We calculated the band gap, effective electron mass and effective hole mass of 8 crystals of space group Pm that contain nitrogen. The method was PBEsol. The calculations ran in VASP 6.6.1.

| crystal | band gap (eV) | electron mass (mₑ) | hole mass (mₑ) |
|---|---|---|---|
| GaIn2BN4 | 0.700 | 0.14 | 0.3 |
| YAl6GaN8 | 2.751 | 0.28 | 3.1 |
| ScZnAlSnN4 | 0.791 | 0.18 | 0.4 |
| ScIn3N4 | 0.710 | 0.14 | 0.3 |
| Sc3Ga3In2N8 | 1.317 | 0.22 | 0.8 |
| YAlN2 | 0.938 | 0.33 | 0.6 |
| HfSi5N8 | 2.896 | 0.91 | 1.2 |
| Si5SnN8 | 2.954 | 0.51 | 1.3 |

The band gap and the effective electron mass tend to rise together. There may be exceptions. Compare YAl6GaN8 with YAlN2. YAl6GaN8 has a band gap of 2.751 eV, YAlN2 one of 0.938 eV. Still, YAl6GaN8 has a smaller effective electron mass, with 0.28 mₑ against 0.33 mₑ. Take the 3 crystals that contain indium. Their effective electron masses average 0.17 mₑ. The remaining crystals average 0.44 mₑ.